**Mean nearest-neighbour distance and surface energy of films that contain oxygen**

Each row of the table is one of 8 films that contain oxygen, and the columns give the mean nearest-neighbour distance and surface energy. These numbers were not measured but calculated, with MACE-MPA-0 in MACE.

| crystal | crystal structure | film | mean nearest-neighbour distance (Å) | surface energy (J/m²) |
|---|---|---|---|---|
| Cs3ClO(010) | Pnma | 4.5 Å | 2.792 | 0.09 |
| CuBiTeO(100) | P4/nmm | 8.0 Å | 2.355 | 0.26 |
| LaLuO3(001) | Pnma | 8.7 Å | 2.202 | 1.19 |
| Y2O3(0001) | R-3c | 7.6 Å | 2.173 | 1.37 |
| CaSnO3(0001) | R-3 | 10.2 Å | 2.123 | 0.87 |
| Li2ZrO3(010) | C2/c | 9.1 Å | 1.993 | 2.07 |
| Al2O3(10-11) | R-3c | 7.9 Å | 1.786 | 1.92 |
| ZnBeO2(110) | I-42d | 4.6 Å | 1.657 | 1.19 |

The crystal with the highest surface energy is Li2ZrO3(010) (2.07 J/m²), and the one with the lowest surface energy is Cs3ClO(010) (0.09 J/m²). Comparing any two crystals in the table, the one with the larger mean nearest-neighbour distance will usually have the lower surface energy. This is a general pattern rather than a rule without exceptions. One exception is given by Li2ZrO3(010) and ZnBeO2(110), with values of mean nearest-neighbour distance of 1.993 Å and 1.657 Å and values of surface energy of 2.07 J/m² and 1.19 J/m². Here the crystal with the larger mean nearest-neighbour distance, Li2ZrO3(010), has the higher surface energy.